Mean nearest-neighbour distance, electron affinity and band gap of films that contain niobium

Take 6 films that contain niobium. Their mean nearest-neighbour distance, electron affinity and band gap, as listed below, were obtained from r2SCAN+rVV10 calculations in the unnamed plane-wave code.

```
crystal,crystal structure,film,mean nearest-neighbour distance (Å),electron affinity (eV),band gap (eV)
LiNbO3(0001),R-3,18.9 Å,1.9210,2.57,4.42
NbAlO4(010),Pbcn,11.3 Å,1.8283,3.95,3.19
Ba2YNbO6(110),Fm-3m,6.0 Å,2.1086,2.56,2.68
NbVO5(010),Cm,7.4 Å,1.7283,4.99,2.31
Nb2O5(010),Pmmn,12.9 Å,1.8588,4.36,1.72
NbNiO4(001),P2/c,9.9 Å,1.8579,7.00,0.57
```

Put the electron affinity next to the mean nearest-neighbour distance. Where the electron affinity is larger, the mean nearest-neighbour distance is mostly smaller. Compare Nb2O5(010) with NbAlO4(010). The electron affinity is 4.36 eV for Nb2O5(010) and 3.95 eV for NbAlO4(010). The mean nearest-neighbour distance is 1.8588 Å for Nb2O5(010) and 1.8283 Å for NbAlO4(010). So here the trend breaks, since the mean nearest-neighbour distance of Nb2O5(010) is larger.